Here are the density of states near the Fermi level, surface energy, work function and mean nearest-neighbour distance for 10 films that contain silicon. All values were calculated with r2SCAN, using the unnamed code.

```
crystal         crystal structure    film  DOS within 0.2 eV of the Fermi level (states/eV per atom)  surface energy (J/m²)  work function (eV)  mean nearest-neighbour distance (Å)
TiSi(010)                    Cmmm   4.2 Å                                                       0.37                    1.1                 3.6                                2.608
TiMo2Si6(001)                C222  19.5 Å                                                       0.38                    2.2                 4.3                                2.503
ThCu2Si2(100)              P4/nmm   8.2 Å                                                       0.44                    1.5                 4.1                                2.500
LaNi2SiSn(100)               I4mm   4.3 Å                                                       0.61                    1.2                 3.7                                2.390
Rh2SiGe(010)               Pmc2_1  19.3 Å                                                       0.31                    2.3                 4.5                                2.383
NiPdSiGe(010)              Pmn2_1  17.2 Å                                                       0.39                    1.5                 4.9                                2.362
Ni2Pd4Si3(010)               Amm2  10.6 Å                                                       0.28                    2.0                 4.7                                2.340
NiPtSi2(010)               Pmc2_1  11.7 Å                                                       0.47                    2.2                 4.7                                2.313
NiPt3Si4(010)              P2_1/m   7.1 Å                                                       0.34                    1.6                 4.8                                2.305
Ni2SiGe(010)               Pmc2_1  11.5 Å                                                       0.49                    2.2                 4.4                                2.278
```

Crystals with a larger work function mostly have a smaller mean nearest-neighbour distance. This does not hold for NiPdSiGe(010) and Ni2SiGe(010). Although NiPdSiGe(010) has a larger work function, 4.9 eV against 4.4 eV, its mean nearest-neighbour distance of 2.362 Å is larger than the 2.278 Å of Ni2SiGe(010). NiPdSiGe(010) has the largest work function in the table, 4.9 eV, and TiSi(010) the smallest, 3.6 eV.